Calculated density and mean nearest-neighbour distance for crystals of three elements

For 10 crystals of three elements, the density and mean nearest-neighbour distance were calculated with PBEsol in VASP. The results are listed in the table below.

```
crystal            density (g/cm³)  mean nearest-neighbour distance (Å)
Co3Ni3Ru2 (P-4m2)            10.39                               2.4981
Zn6Se5S (P3m1)                5.18                               2.4087
Ba3TiO5 (I4/mcm)              5.71                               2.2206
In7Pd2Sn3 (P3m1)              7.66                               2.8392
Cu2PtRh (P4/mmm)             13.69                               2.5509
LiCo6P4 (P-6m2)               6.76                               2.2351
ZrSiO4 (P2_1/m)               4.72                               1.7402
MoSnS4 (I-4)                  3.49                               2.2736
TiVGe4 (F222)                 7.26                               2.5801
BaSnO3 (R-3)                  6.24                               2.1846
```

With some exceptions, the crystals with higher densities are also those with larger mean nearest-neighbour distances. The tendency does not hold for BaSnO3 and MoSnS4. The density of BaSnO3, 6.24 g/cm³, is higher than that of MoSnS4, 3.49 g/cm³, but its mean nearest-neighbour distance, 2.1846 Å, is smaller than the 2.2736 Å of MoSnS4.